7 crystals that contain lutetium are listed below with their effective electron mass, Debye temperature and band gap. All values were calculated with PBE in CP2K.

\begin{tabular}{lrrr}
\hline
crystal & electron mass (mₑ) & elastic Debye temperature (K) & band gap (eV) \\
\hline
LaLuF6 (P2/m) & 0.557 & 305.4 & 6.9 \\
LuNiP (half-Heusler) & 0.637 & 306.4 & 0.5 \\
KLuF4 (R-3m) & 0.542 & 307.3 & 6.5 \\
Lu2InSbO6 (R3) & 1.382 & 350.3 & 2.3 \\
LuYF6 (P2/m) & 0.538 & 367.4 & 7.1 \\
LaLuO3 (P6\_3/mmc) & 0.428 & 372.5 & 3.2 \\
LuGa2InO6 (P-3m1) & 0.249 & 465.2 & 1.5 \\
\hline
\end{tabular}

A larger effective electron mass mostly goes with a lower Debye temperature in this table. One case against the trend: for Lu2InSbO6 the effective electron mass is 1.382 mₑ and the Debye temperature is 350.3 K, for LaLuF6 the effective electron mass is 0.557 mₑ and the Debye temperature is 305.4 K. The larger effective electron mass here comes with the higher Debye temperature. The highest Debye temperature belongs to LuGa2InO6, at 465.2 K. The lowest Debye temperature belongs to LaLuF6, at 305.4 K.